Below you will find 9 crystals of space group I4/mmm. Their band gaps were calculated with r2SCAN+D4, and VASP was the program used. These calculations start from structures that had already been relaxed with PBEsol. Unlike the other columns, the mean atomic mass comes from the formula alone, not from the calculations.

| crystal | band gap (eV) | mean atomic mass (u) |
|---|---|---|
| La2MgO4 | 2.885 | 52.3 |
| Mg6AgAu | 0.000 | 56.3 |
| SrAl4 | 0.000 | 39.1 |
| BaCu2S2 | 0.671 | 65.7 |
| La2CuO4 | 0.000 | 57.9 |
| Bi2SeO2 | 0.890 | 105.8 |
| Mg3H2Cl4 | 4.250 | 24.1 |
| CaN2 | 0.000 | 22.7 |
| CsAuI3 | 0.462 | 142.1 |

Of the crystals listed, 3 contain magnesium. Their mean band gap is 2.378 eV, while the others have a mean of 0.337 eV. It is worth checking whether band gap and mean atomic mass are related. For these crystals, no clear link can be seen.